The data set covers 13 point defects in crystals that contain indium. For each of them the defect formation energy and maximum gap near the Fermi level were calculated in SIESTA with PBE, and the results are listed in the table.

| crystal | crystal structure | defect | defect formation energy (eV) | max. gap near the Fermi level (eV) |
|---|---|---|---|---|
| Y9Sc2InN12 | C2/m | Sc-on-Y antisite (site 2 of 4), cell of 24 atoms | −0.16 | 0.45 |
| Ga5InN6 | Pm | In-on-Ga antisite (site 3 of 5), cell of 24 atoms | 1.54 | 0.93 |
| InHO2 | Pmn2_1 | H vacancy, cell of 31 atoms | 2.81 | 0.84 |
| AlIn3P4 | P-4m2 | P-on-In antisite (site 1 of 2), cell of 32 atoms | 2.23 | 0.27 |
| Al2GaInO6 | R3 | Al interstitial, cell of 41 atoms | 3.13 | 2.11 |
| GaIn5P6 | P3m1 | Ga-on-In antisite (site 3 of 5), cell of 36 atoms | −0.37 | 0.48 |
| AlInO3 | R3c | In-on-Al antisite, cell of 40 atoms | 4.77 | 2.26 |
| AlGaIn2O6 | P-6m2 | O vacancy (next to 3 Ga), cell of 29 atoms | 4.03 | 1.47 |
| MgAlInO4 | R3m | Al interstitial, cell of 29 atoms | 3.39 | 1.89 |
| Al3GaIn2N6 | Cm | Ga-on-Al antisite (site 3 of 3), cell of 36 atoms | 1.81 | 1.57 |
| ScAl2InN4 | R3m | N vacancy (next to 3 Al and 3 Sc), cell of 31 atoms | 4.48 | 0.80 |
| AlIn3N4 | R3m | Al-on-In antisite (site 3 of 3), cell of 32 atoms | −2.98 | 0.23 |
| InAu7O4 | C2/m | Au vacancy (site 4 of 4), cell of 35 atoms | −0.18 | 0.56 |

A higher defect formation energy mostly goes together with a larger maximum gap near the Fermi level in this set, with some exceptions. Set against the Ga-on-Al antisite in Al3GaIn2N6, the N vacancy in ScAl2InN4 breaks the pattern: with 4.48 eV its defect formation energy is higher than the 1.81 eV of the Ga-on-Al antisite in Al3GaIn2N6, but with 0.80 eV its maximum gap near the Fermi level is smaller than the 1.57 eV of the Ga-on-Al antisite in Al3GaIn2N6. The crystals the P-on-In antisite in AlIn3P4 and the Au vacancy in InAu7O4 likewise depart from the tendency. Although the P-on-In antisite in AlIn3P4 has the higher defect formation energy of the two, 2.23 eV against −0.18 eV for the Au vacancy in InAu7O4, it shows the smaller maximum gap near the Fermi level, 0.27 eV against 0.56 eV. The 6 crystals that contain oxygen have a mean maximum gap near the Fermi level of 1.52 eV, compared with 0.68 eV for the rest.

Only neutral defects are included, and their energies are stated for atoms exchanged with the pure elements.